**Table of minimum optical phonon frequency and mean nearest-neighbour distance for crystals that contain tungsten**

For 12 crystals that contain tungsten, the minimum optical phonon frequency and mean nearest-neighbour distance were calculated with PET-OMat-S+D3(BJ) using UPET, and the results are given below. The mean atomic mass requires no calculation beyond the formula itself.

```
crystal           min. optical phonon at Γ (cm⁻¹)  mean atomic mass (u)  mean nearest-neighbour distance (Å)
TiWO5 (C2)                                   99.9                  44.5                               1.8767
HfWO5 (I4mm)                               -176.4                  63.2                               1.8903
Cu2WSe2S2 (P2)                               78.5                  76.1                               2.2940
WMo3S8 (P-6m2)                               17.6                  60.7                               2.3998
WS2 (R3m)                                   292.9                  82.7                               2.4071
W4TeSe6S (Cm)                                21.4                 114.1                               2.5193
WTeS (R3m)                                  159.1                 114.5                               2.5250
W2MoSi6 (C222)                              147.7                  70.2                               2.5429
WSi2 (P6_422)                               145.5                  80.0                               2.5518
W2TeSe3 (Pmm2)                               21.0                 122.0                               2.5674
W2TeSe3 (P2_1/m)                             19.9                 122.0                               2.5674
W4Te3Se5 (Pm)                                20.6                 126.1                               2.5834
```

The highest minimum optical phonon frequency in the table belongs to WS2 (292.9 cm⁻¹), the lowest to HfWO5 (-176.4 cm⁻¹). The mean nearest-neighbour distance does not follow the minimum optical phonon frequency in any clear way here. A negative frequency in the table stands for an imaginary mode, which indicates that the structure is not stable as given.